### A table of minimum optical phonon frequency and volume per atom for crystals of space group P4/mbm

We calculated the minimum optical phonon frequency and volume per atom of 10 crystals of space group P4/mbm with MACE-MPA-0, using MACE. The table shows the results.

```
crystal   min. optical phonon at Γ (cm⁻¹)  volume per atom (Å³)
Cs3PtF5                               -46                  24.3
La2Cu2Ag                               48                  23.8
Al3Ge2                                 34                  17.9
Cs3CuF5                               -59                  23.8
MnCr2B2                               162                   8.8
Zn3Ge2                                -46                  17.9
LiHg2Si2                              -71                  19.9
NaSbO3                                 83                  11.9
ScAlO3                               -188                   9.6
Y3Ag2                                  31                  26.5
```

No clear connection between the volume per atom and the minimum optical phonon frequency can be seen in this table. The highest minimum optical phonon frequency belongs to MnCr2B2, at 162 cm⁻¹, while ScAlO3 has the lowest, at -188 cm⁻¹. The table reports imaginary phonon frequencies with a minus sign. A structure with such a frequency is not stable in this form.